For 16 films that contain nickel, the density of states near the Fermi level and work function below were calculated with r2SCAN in VASP 6.6.1. The geometries come from an earlier relaxation with another method, LDA.

| crystal | crystal structure | film | DOS within 0.2 eV of the Fermi level (states/eV per atom) | work function (eV) |
|---|---|---|---|---|
| LaNiBN(100) | P4/nmm | 5.6 Å | 0.49 | 2.835 |
| Ni3Sn2Sb2(110) | C2/m | 11.3 Å | 0.32 | 4.469 |
| Fe2Ni3(100) | C2/m | 7.1 Å | 0.90 | 4.336 |
| VNi2(001) | Immm | 11.1 Å | 1.12 | 4.991 |
| Co3Ni2Si10(100) | C2/m | 10.8 Å | 0.35 | 5.025 |
| LuNi2B2C(100) | I4/mmm | 6.8 Å | 0.44 | 4.304 |
| FeCoNiPt(110) | P4mm | 7.3 Å | 0.80 | 4.855 |
| Fe2CoNi(110) | P4/mmm | 6.0 Å | 0.64 | 4.899 |
| NiMo2B2(010) | Immm | 9.0 Å | 0.43 | 5.150 |
| CdNiPt2(010) | C2/m | 8.3 Å | 1.35 | 4.653 |
| Ni2SiGe(100) | – | 9 Å, Ge at the surface | 0.32 | 4.706 |
| Al6NiRu(11-20) | P-6m2 | 6.3 Å | 0.29 | 4.533 |
| NiSnSb2(11-20) | R3m | 6.3 Å | 0.69 | 4.543 |
| NiCu4(100) | C2/m | 7.1 Å | 0.49 | 4.621 |
| Sc2Ni2Sn(100) | P4/mbm | 7.0 Å | 0.66 | 3.481 |
| CoNiSi2(010) | Pmn2_1 | 5.1 Å | 0.85 | 5.013 |

The density of states near the Fermi level gives no clear guide to the work function here.